### Data: minimum direct gaps of crystals of three elements

The table lists minimum direct gaps for 11 crystals of three elements, calculated with PBE in GPAW. All crystal structures come from a prior relaxation with LDA. Unlike the other values, the mean atomic mass is not computed. It is derived from the formula.

\begin{tabular}{lrrr}
\hline
crystal & structure & minimum direct gap (eV) & mean atomic mass (u) \\
\hline
In2AsP & P-4m2 & 0.31 & 83.9 \\
In4AsP3 & Amm2 & 0.55 & 78.4 \\
TaNbN2 & Imm2 & 0.69 & 75.5 \\
GaIn5P6 & Pm & 0.82 & 69.1 \\
B6Sb5As & P3m1 & 0.92 & 62.4 \\
ZnSnP2 & I-42d & 1.03 & 61.5 \\
CsPbBr3 & I4/mcm & 1.54 & 116.0 \\
CuPN2 & I-42d & 2.07 & 30.6 \\
ZrTiO4 & I-4m2 & 2.64 & 33.8 \\
MgTiO3 & R-3 & 3.77 & 24.0 \\
ScAlO3 & R-3 & 4.69 & 24.0 \\
\hline
\end{tabular}

Crystals with a larger minimum direct gap mostly have a lower mean atomic mass. Compare CsPbBr3 and TaNbN2: minimum direct gap 1.54 eV against 0.69 eV, mean atomic mass 116.0 u against 75.5 u. Here the larger minimum direct gap comes with a mean atomic mass that is higher. The minimum direct gap of ScAlO3, 4.69 eV, is the largest in the table. That of In2AsP, 0.31 eV, is the smallest. Mean minimum direct gap: 3.70 eV for the 3 crystals that contain oxygen, 0.99 eV for the rest.